This table collects calculated volume per atom, density and formation energy for 10 crystals that contain silver. The calculations used PET-OMat-S and were carried out in UPET.

```
crystal             volume per atom (Å³)  density (g/cm³)  formation energy (eV/atom)
Ca2GaAgSe4 (I-42m)                 30.71             3.88                      -1.082
Mg3Ag2Se4 (P-43m)                  25.91             4.31                      -0.808
Li3AgSe2 (Cmme)                    26.57             2.99                      -0.741
AgCl (CsCl type)                   20.13             5.91                      -0.428
CuAgHgGeSe4 (Aem2)                 25.93             6.09                      -0.193
TiNi2Ag (Heusler)                  13.58             8.35                      -0.134
InAgAu3 (P3m1)                     21.03            12.85                      -0.084
AgPt3 (Cu3Au type)                 15.98            18.01                       0.024
AgW4 (Fmmm)                        16.43            17.04                       0.256
Ni3Ag2Ru5 (Cmmm)                   13.64            10.92                       0.450
```

There is an inverse tendency: where the volume per atom is larger, the formation energy is usually lower. One exception is AgW4 compared with TiNi2Ag. Its volume per atom of 16.43 Å³ exceeds the 13.58 Å³ of TiNi2Ag, while its formation energy of 0.256 eV/atom is higher than the -0.134 eV/atom of TiNi2Ag.